## Point defects in crystals that contain mercury: defect formation energy and maximum shift of a host atom

What follows are calculated defect formation energy and maximum shift of a host atom for 7 point defects in crystals that contain mercury. I did the calculations in UPET 0.3.1 at the PET-OMat-S level.

| crystal | crystal structure | defect | defect formation energy (eV) | max. shift of a host atom (Å) |
|---|---|---|---|---|
| ZnHg2S3 | P3m1 | Hg interstitial, cell of 25 atoms | 2.111 | 1.586 |
| ZnCdHgS3 | P3m1 | S vacancy (next to 3 Cd and 1 Hg), +2% biaxial strain in the (0001) plane, cell of 23 atoms | 1.688 | 1.569 |
| Cd4Hg2SeS5 | P3m1 | H interstitial, cell of 37 atoms | 0.467 | 0.774 |
| Zn3HgS4 | P-4m2 | S-on-Hg antisite, +1.2% biaxial strain in the (001) plane, cell of 32 atoms | 1.900 | 0.618 |
| Hg4GeSnSe8 | C2 | Hg-on-Se antisite (site 2 of 4), cell of 28 atoms | 1.060 | 0.536 |
| K4HgP2 | R-3m | Hg vacancy, cell of 27 atoms | 2.566 | 0.177 |
| HgCdTe2 | P3m1 | Hg-on-Cd antisite, cell of 36 atoms | 0.609 | 0.011 |

Maximum shift of a host atom and defect formation energy don't seem to be connected here in any obvious way. I averaged the defect formation energy separately: 0.921 eV for the 3 crystals that contain cadmium, and 1.909 eV for the rest.

For the defect energies, atoms are exchanged with the pure elements, and the defects carry no charge.